The table lists extinction coefficient at 589 nm and minimum direct gap for 9 crystals of four elements. All values were calculated with r2SCAN in VASP.

| crystal | structure | extinction coefficient at 589 nm | minimum direct gap (eV) |
|---|---|---|---|
| AlGa2Ag3S6 | P31c | 0.24 | 1.680 |
| Sc2In2As3F3 | C2 | 1.37 | 0.593 |
| LaYAl2O6 | P4/mmm | 0.00 | 4.081 |
| ScInC3N6 | Cm | 0.00 | 2.331 |
| Mg4ZnHgO6 | P-3m1 | 0.26 | 1.494 |
| ZnCu2GeS4 | I-4 | 0.99 | 1.034 |
| TaNbAl2O8 | P2 | 0.00 | 4.028 |
| CdCu2GeSe4 | I-42m | 0.89 | 0.154 |
| CsMg4AsN2 | P4/mmm | 0.14 | 0.855 |

A larger minimum direct gap mostly goes with a lower extinction coefficient at 589 nm here. Against this trend, the extinction coefficient at 589 nm of Mg4ZnHgO6 (0.26) is higher than that of CsMg4AsN2 (0.14), even though the minimum direct gap of Mg4ZnHgO6 (1.494 eV) is larger than that of CsMg4AsN2 (0.855 eV).